Crystals that contain manganese: net spin moment per atom and band gap

Here 8 crystals that contain manganese are compared by their net spin moment per atom and band gap, each value calculated with r2SCAN+rVV10 as implemented in the unnamed plane-wave code. The crystal structures used here had previously been relaxed with r2SCAN.

| crystal | net moment per atom (μB) | band gap (eV) |
|---|---|---|
| MnCd3S4 (Pmm2) | 0.00 | 1.5 |
| MnCd3Te4 (Pmm2) | 0.00 | 1.4 |
| MnCd3Se4 (Pmm2) | 0.00 | 1.2 |
| CaMn2Si4O12 (C2) | 0.42 | 0.9 |
| Sr2MnO3 (Immm) | 0.59 | 0.0 |
| Mn4GeTe5 (R-3m) | 2.00 | 0.0 |
| Th2MnN3 (Immm) | 0.00 | 0.0 |
| LaMnO3 (R-3c) | 0.80 | 0.0 |

The series MnCd3S4 1.5 eV, MnCd3Se4 1.2 eV, MnCd3Te4 1.4 eV differs in one element only, taken from successive rows of one group. Its band gap follows no single direction. As a rule, though not without exceptions, a larger band gap goes with a smaller net spin moment per atom in this table. Against the tendency, CaMn2Si4O12 combines a larger band gap than Th2MnN3 (0.9 eV against 0.0 eV) with a net spin moment per atom that is larger (0.42 μB against 0.00 μB).